## Values of outward shift of the neighbours, defect formation energy and maximum shift of a host atom for lanthanum vacancies in crystals that contain silicon

This table covers 7 lanthanum vacancies in crystals that contain silicon. For each it gives outward shift of the neighbours, defect formation energy and maximum shift of a host atom, as calculated with PBEsol using the unnamed plane-wave code.

| crystal | crystal structure | defect | mean outward shift of neighbours (Å) | defect formation energy (eV) | max. shift of a host atom (Å) |
|---|---|---|---|---|---|
| LaFeSi | P4/nmm | La vacancy, cell of 23 atoms | -0.018 | 3.26 | 0.06 |
| LaSi2 | I4_1/amd | La vacancy, cell of 29 atoms | -0.037 | 4.01 | 0.08 |
| LaMnSi2 | Cmcm | La vacancy, cell of 31 atoms | -0.040 | 4.62 | 0.10 |
| La2AuPt3Si4 | Amm2 | La vacancy (next to 2 Au, 8 Pt and 8 Si), cell of 29 atoms | -0.024 | 4.85 | 0.10 |
| LaSi | Pnma | La vacancy, cell of 31 atoms | 0.037 | 1.58 | 0.09 |
| LaPt3Si | P4mm | La vacancy, cell of 29 atoms | -0.030 | 4.60 | 0.15 |
| LaTaSi2O8 | I-4m2 | La vacancy, cell of 47 atoms | -0.023 | 14.25 | 0.14 |

Most pairs of crystals follow one pattern. The one with the larger maximum shift of a host atom also has the higher defect formation energy. Not every pair fits. For the La vacancy in LaPt3Si the maximum shift of a host atom is 0.15 Å, for the La vacancy in La2AuPt3Si4 it is 0.10 Å, so the La vacancy in LaPt3Si has the larger maximum shift of a host atom. Its defect formation energy, 4.60 eV, is still lower than that of the La vacancy in La2AuPt3Si4, 4.85 eV.

Defect energies are for neutral defects. Atoms are taken from or given to the pure elements.